Table of crystals of space group I4/mmm that contain sulfur with effective electron mass, volume per atom and band gap

We calculate effective electron mass, volume per atom and band gap for 17 crystals of space group I4/mmm that contain sulfur with r2SCAN, running VASP, and list the results below. The mean atomic mass follows from the formula of each crystal and is no output of the calculations.

```
crystal     mean atomic mass (u)  electron mass (mₑ)  volume per atom (Å³)  band gap (eV)
Na6SeS2                     31.2                 0.3                 23.87          2.898
K6SeS2                      42.0                 0.4                 35.15          2.651
NaAgS                       54.3                 0.5                 27.49          2.196
Sc2SO2                      30.8                 5.0                 14.11          2.167
Na2HgS2                     62.1                 0.4                 25.76          1.939
SrS2                        50.6                 1.1                 26.72          1.921
CaS2                        34.7                 0.6                 24.28          1.554
MgPb2SeS2                   97.0                 0.3                 24.90          1.374
BaAg2S2                     83.4                 0.2                 22.71          1.370
SrCu2S2                     55.8                 0.3                 17.86          1.352
BaCu2S2                     65.7                 0.3                 19.10          0.749
MgGe2SeS2                   52.1                 0.2                 19.94          0.672
Pb5Te4S                    157.8                 0.2                 33.18          0.667
Pb3Te2S                    151.5                 0.2                 32.28          0.567
Pb4TeSe2S                  143.3                 0.2                 30.25          0.482
SnPb4Se2S3                 120.2                 0.2                 27.45          0.361
CdPb3Se2S2                 119.5                 0.3                 26.56          0.332
```

For the band gap, Na6SeS2 leads the table with 2.898 eV, and CdPb3Se2S2 comes last with 0.332 eV. We see a general tendency for a higher mean atomic mass to go with a smaller band gap. NaAgS and CaS2 do not fit the tendency. With the higher mean atomic mass (54.3 u against 34.7 u), NaAgS still has the larger band gap (2.196 eV against 1.554 eV). We split the table: 3 crystals contain sodium and average 2.344 eV for the band gap, the remaining ones 1.159 eV.